A computational survey of ionisation energy and electron affinity in films with (10-10) faces

We report the ionisation energy and electron affinity of 6 films with (10-10) faces, calculated at the PBEsol+D3(BJ) level with VASP. The calculations employ structures relaxed in advance with PBEsol.

\begin{tabular}{lrrrr}
\hline
crystal & crystal structure & film & ionisation energy (eV) & electron affinity (eV) \\
\hline
AlN(10-10) & wurtzite & 10.8 Å & 5.728 & 3.08 \\
AlGaInAs3(10-10) & – & 7 Å, As at the surface & 4.926 & 4.05 \\
CdSe(10-10) & wurtzite & 7.4 Å & 5.692 & 4.37 \\
Al2Ga2In2Sb3As3(10-10) & – & 7 Å, Sb at the surface & 4.063 & 3.92 \\
AlGa3In2As6(10-10) & P31m & 18.4 Å & 4.872 & 4.19 \\
Na2LiBi(10-10) & – & 9 Å, Li at the surface & 3.425 & 3.39 \\
\hline
\end{tabular}

Comparison of the ionisation energy with the electron affinity reveals no consistent trend across these crystals. A mean electron affinity of 4.05 eV is obtained for the 3 crystals that contain indium, as opposed to 3.61 eV for the rest of the set.